**Band gap, electron affinity and ionisation energy of films with (100) faces**

The table below lists the band gap, electron affinity and ionisation energy of 12 films with (100) faces, all calculated with SCAN in VASP. Before these calculations, all structures were relaxed with PBE.

```
crystal,crystal structure,film,band gap (eV),electron affinity (eV),ionisation energy (eV)
VAlO4(100),I-4m2,7.4 Å,1.5,6.81,8.35
TiSnO4(100),Cmmm,10.0 Å,1.3,6.52,7.85
Ga2O3(100),–,"12 Å, Ga at the surface",2.5,4.88,7.40
Si5Ge2C(100),I-4,5.3 Å,0.7,4.34,5.07
In3SbAsP(100),–,"9 Å, As at the surface",0.7,4.15,4.85
Al2Ga3Sb2As3(100),I-4m2,8.4 Å,0.9,4.10,4.97
Si2Sn(100),C2/m,"18.5 Å, H-capped",0.7,3.88,4.57
AlB2N3(100),I-4m2,8.2 Å,1.9,3.80,5.67
ZrO2(100),P4_2/mnm,9.8 Å,4.4,3.56,7.94
CaMgH4(100),P2_1/m,17.3 Å,2.9,3.22,6.16
Si5Ge(100),Imm2,"3.9 Å, H-capped",2.4,2.95,5.31
Li2AgSb(100),Cmcm,12.1 Å,0.5,2.90,3.40
```

As a rule of thumb, the band gap tends to be larger where the ionisation energy is higher. There are exceptions. Not every crystal fits, though. VAlO4(100) has a higher ionisation energy than CaMgH4(100) (8.35 eV against 6.16 eV), yet a smaller band gap (1.5 eV against 2.9 eV). Taking the 3 crystals that contain antimony on their own, their band gap averages 0.7 eV. For the remaining crystals the mean is 2.0 eV. TiSnO4(100) and ZrO2(100) are almost twins in ionisation energy (7.85 eV and 7.94 eV) but not in band gap, where they reach 1.3 eV and 4.4 eV. Looking down the band gap column, the largest value belongs to ZrO2(100) (4.4 eV) and the smallest to Li2AgSb(100) (0.5 eV).